# Table of maximum atomic spin moments: crystals of three elements

I computed the maximum atomic spin moments for 19 crystals of three elements with PBEsol, using Quantum ESPRESSO 7.5, and collect the results in the following table. The column of mean atomic mass needs no calculation, since the formula determines it.

| crystal | mean atomic mass (u) | max. spin moment of an atom (μB) |
|---|---|---|
| Fe2CS (Pmc2_1) | 39 | 0.34 |
| CoNi6Pd (R-3m) | 65 | 1.96 |
| CoIrRu (P3m1) | 117 | 1.52 |
| CdFe2O4 (I4_1/amd) | 41 | 3.54 |
| MgCo3O4 (Pm) | 33 | 2.39 |
| FeCo2Pd3 (Cm) | 82 | 2.90 |
| CoNi2Cu2 (R3m) | 61 | 1.72 |
| Fe7NiB4 (Cmm2) | 41 | 1.90 |
| TiVO3 (R3c) | 29 | 1.03 |
| NbVO4 (I-4m2) | 35 | 1.34 |
| Fe3PO7 (R3m) | 28 | 3.71 |
| Fe3CoPd2 (P3m1) | 73 | 2.76 |
| CrCuSe2 (R3m) | 68 | 2.79 |
| VWSi (half-Heusler) | 88 | 1.00 |
| LaCoSi (P4/nmm) | 75 | 0.37 |
| TiFe2O5 (Cmcm) | 30 | 3.56 |
| MnGaPd2 (Heusler) | 84 | 3.73 |
| MnFe4W (P6_3mc) | 77 | 2.66 |
| LiFeO2 (C2/m) | 24 | 2.30 |

I find the largest maximum atomic spin moment for MnGaPd2 (3.73 μB) and the smallest for Fe2CS (0.34 μB). Sorting the crystals by maximum atomic spin moment does not bring their mean atomic mass into any recognisable order. The maximum atomic spin moment is nearly the same for Fe3PO7 and MnGaPd2 (3.71 μB and 3.73 μB), yet their mean atomic masses differ clearly: 28 u and 84 u. Averaged over the 3 crystals that contain vanadium, the maximum atomic spin moment is 1.12 μB. The remaining crystals average 2.38 μB.